**Volume per atom and density across a set of crystals that contain tin**

Using MACE at the MACE-MPA-0 level, we computed the volume per atom and density of 10 crystals that contain tin. The table collects these results. Mind that the mean atomic mass was not calculated in the same sense as the other columns: it is fixed by the chemical formula.

```
crystal	structure	volume per atom (Å³)	density (g/cm³)	mean atomic mass (u)
SnBi2Te2S2	I-4m2	30.6	6.646	122.3
SiGe2Sn	Pmn2_1	25.0	4.845	73.0
Zr3Hf4Sn	Pmm2	22.6	10.151	138.3
Ge7SnSe4S4	Cmmm	22.2	5.016	67.0
ZrSnO4	I4_1/amd	13.7	5.518	45.7
MgNi2Sn	Heusler	14.6	7.380	65.1
ZnGeSn2O6	R3	12.6	6.234	47.1
Mn3Ni3Sn2	Pm	14.2	8.427	72.3
PdSnSe	P2_13	21.9	7.697	101.4
CeNiSn	Pnma	21.4	8.205	105.8
```

The volume per atom ranges from 12.6 Å³ for ZnGeSn2O6 to 30.6 Å³ for SnBi2Te2S2. Compare the volume per atom with the mean atomic mass: where one is larger, the other is usually higher too. SiGe2Sn and CeNiSn go against this. The volume per atom is larger for SiGe2Sn (25.0 Å³) than for CeNiSn (21.4 Å³), whereas the mean atomic mass of SiGe2Sn, 73.0 u, is lower than that of CeNiSn, 105.8 u. With a volume per atom of 22.6 Å³ and 22.2 Å³, Zr3Hf4Sn and Ge7SnSe4S4 are almost alike in this respect. Their mean atomic mass is not: 138.3 u against 67.0 u.